This section reports calculated lattice parameter a and bulk modulus for 8 crystals with the bcc structure. All values were obtained with PBE as implemented in CP2K.

| crystal | a (Å) | bulk modulus (GPa) |
|---|---|---|
| K | 5.28 | 3.6 |
| Na | 4.23 | 7.7 |
| Li | 3.44 | 13.8 |
| Sc | 3.68 | 54.4 |
| V | 3.00 | 180.7 |
| Ta | 3.31 | 194.4 |
| Mo | 3.17 | 260.8 |
| Mn | 2.80 | 272.1 |

Crystals with a larger lattice parameter a tend to have a lower bulk modulus, although the relation is not strict. One departure from the trend concerns Sc and Li. With a lattice parameter a of 3.68 Å, Sc lies above Li at 3.44 Å, but its bulk modulus, 54.4 GPa, is higher than that of Li, 13.8 GPa. The highest bulk modulus in the table belongs to Mn (272.1 GPa), the lowest to K (3.6 GPa).